Volume per atom, band gap and density for a set of crystals that contain gallium

Given: the volume per atom, band gap and density of 6 crystals that contain gallium, as calculated with r2SCAN+rVV10 in VASP 6.6.1.

```
crystal             volume per atom (Å³)  band gap (eV)  density (g/cm³)
GaBN2 (Aem2)                       10.65           3.02             4.23
GaInTeSe (P-3m1)                   29.92           0.36             5.43
Sc3GaN4 (Cmmm)                     10.95           0.88             4.94
GaAs (zinc blende)                 22.54           1.00             5.33
GaAuTe2 (P-3m1)                    24.55           0.00             8.83
Ga3In3WO12 (R3)                    11.25           2.79             7.22
```

Crystals with a larger volume per atom mostly have a smaller band gap. Compare GaInTeSe and GaAuTe2: GaInTeSe has the larger volume per atom (29.92 Å³, 24.55 Å³), but the larger band gap (0.36 eV, 0.00 eV).